### Calculated elastic constant C44 and elastic constant C12 for crystals that contain lithium

For 8 crystals that contain lithium I computed the elastic constant C44 and elastic constant C12 with PET-OMAD-S in UPET, and the results are collected in the table below. The mean atomic mass in the table is not a calculated result but follows directly from the formula.

```
crystal            C44 (GPa)  C12 (GPa)  mean atomic mass (u)
Li4WO4 (I4/m)           67.8     152.94                 30.62
LiCd2Ru (Heusler)       67.1      93.60                 83.21
LiGaAuPt (F-43m)        39.7     134.25                117.18
LiPd2Bi (Heusler)       34.6      96.67                107.19
Li2AgBi (Heusler)       34.6      43.49                 82.68
Li2MgSb (P4/mmm)        21.7      15.63                 39.99
LiCuSb (P6_3mc)         18.4      53.65                 64.08
Li5Hg (P-6m2)            6.7      19.72                 39.22
```

Crystals with a higher elastic constant C12 tend to have a higher elastic constant C44 as well, though the trend is not strict. One pair that goes against the trend is LiGaAuPt and LiCd2Ru. The elastic constant C12 is 134.25 GPa for LiGaAuPt and 93.60 GPa for LiCd2Ru, while the elastic constant C44 is 39.7 GPa and 67.1 GPa, so the elastic constant C44 of LiGaAuPt is lower despite its higher elastic constant C12. The elastic constant C44 is highest for Li4WO4, at 67.8 GPa, and lowest for Li5Hg, at 6.7 GPa.